For this table I ran the unnamed code with r2SCAN+SOC on 13 films with (100) faces and took their work function and density of states near the Fermi level from the output. The structures themselves come from an earlier relaxation with PBEsol.

| crystal | crystal structure | film | work function (eV) | DOS within 0.2 eV of the Fermi level (states/eV per atom) |
|---|---|---|---|---|
| LaSi2(100) | I4_1/amd | 6.4 Å | 3.514 | 0.60 |
| HfTiB2(100) | Pmn2_1 | 9.4 Å | 3.698 | 0.53 |
| Sn4Pb(100) | I-4m2 | 7.0 Å | 4.206 | 0.35 |
| YRu2P2(100) | I4/mmm | 8.0 Å | 4.226 | 0.53 |
| Ge2SnPb2C(100) | I-4m2 | 6.2 Å | 4.260 | 0.29 |
| AuSn2Sb2(100) | Aea2 | 13.1 Å | 4.282 | 0.33 |
| W3Si5Ge(100) | Fmm2 | 6.8 Å | 4.344 | 0.66 |
| ZrHfSi2(100) | P2_1/c | 12.2 Å | 4.349 | 0.44 |
| Pt4Si2GePb(100) | – | 7 Å, Pb at the surface | 4.484 | 0.38 |
| GaPd2Sb(100) | – | 7 Å, Sb at the surface | 4.641 | 0.42 |
| W3Si4Ge2(100) | C2/m | 11.9 Å | 4.749 | 0.33 |
| Ni4SiGe(100) | Pmn2_1 | 3.7 Å | 4.766 | 0.96 |
| TlCu2Se2(100) | I4/mmm | 3.8 Å | 5.030 | 0.26 |

The density of states near the Fermi level ranges from 0.26 states/eV per atom for TlCu2Se2(100) up to 0.96 states/eV per atom for Ni4SiGe(100). I looked for a trend between work function and density of states near the Fermi level, but the values look scattered. The density of states near the Fermi level of W3Si4Ge2(100) is 0.33 states/eV per atom and that of Ni4SiGe(100) is 0.96 states/eV per atom, even though their work functions are nearly equal (4.749 eV and 4.766 eV).